## Calculated volume per atom, elastic constant C12 and elastic constant C11 for crystals that contain lead

This page collects the calculated volume per atom, elastic constant C12 and elastic constant C11 of 17 crystals that contain lead, obtained with PET-OMat-S in UPET 0.3.1.

| crystal | structure | volume per atom (Å³) | C12 (GPa) | C11 (GPa) |
|---|---|---|---|---|
| CrPbO3 | cubic perovskite | 11.908 | 140.6 | 167 |
| Cr6GaPb | Pm-3 | 13.330 | 101.3 | 275 |
| PbC3 | P-4m2 | 12.094 | 81.0 | 391 |
| ThPb2 | P4/nmm | 31.497 | 70.4 | 89 |
| Sc2ZnPb | P4/mmm | 21.686 | 64.2 | 77 |
| Ge4PbC5 | R3m | 13.448 | 59.5 | 304 |
| Ge3Pb2C3 | P3m1 | 17.601 | 58.8 | 235 |
| HgPb3Te4 | R-3m | 33.831 | 55.9 | 29 |
| ScNbPb4 | I422 | 26.079 | 55.4 | 87 |
| Cu2PbS2 | I4/mmm | 18.131 | 49.1 | 106 |
| MgZnPbSe3 | P3m1 | 29.602 | 36.4 | 46 |
| Ca2Sn2Pb3Sb | P-4m2 | 29.227 | 33.6 | 52 |
| MgPbTeSe | P3m1 | 37.564 | 27.6 | 39 |
| Cs2CuPbBr6 | Fm-3m | 34.736 | 20.9 | 30 |
| SnPbTe2 | R-3m | 34.225 | 18.7 | 62 |
| PbSb | rock salt | 32.287 | 16.5 | 79 |
| Cs2GePbCl6 | P4/mmm | 34.328 | 9.8 | 50 |

A larger volume per atom tends to go with a lower elastic constant C12. ThPb2 goes against this: its volume per atom is larger than that of Cu2PbS2 (31.497 Å³ against 18.131 Å³), yet its elastic constant C12 is higher (70.4 GPa against 49.1 GPa). Likewise, HgPb3Te4 has a larger volume per atom than Ca2Sn2Pb3Sb (33.831 Å³ against 29.227 Å³), yet its elastic constant C12 is higher, at 55.9 GPa against 33.6 GPa. The highest elastic constant C12 belongs to CrPbO3 at 140.6 GPa, the lowest elastic constant C12 to Cs2GePbCl6 at 9.8 GPa. The volume per atom of CrPbO3 and of PbC3 is almost equal, 11.908 Å³ and 12.094 Å³, yet the elastic constant C12 differs clearly, 140.6 GPa against 81.0 GPa.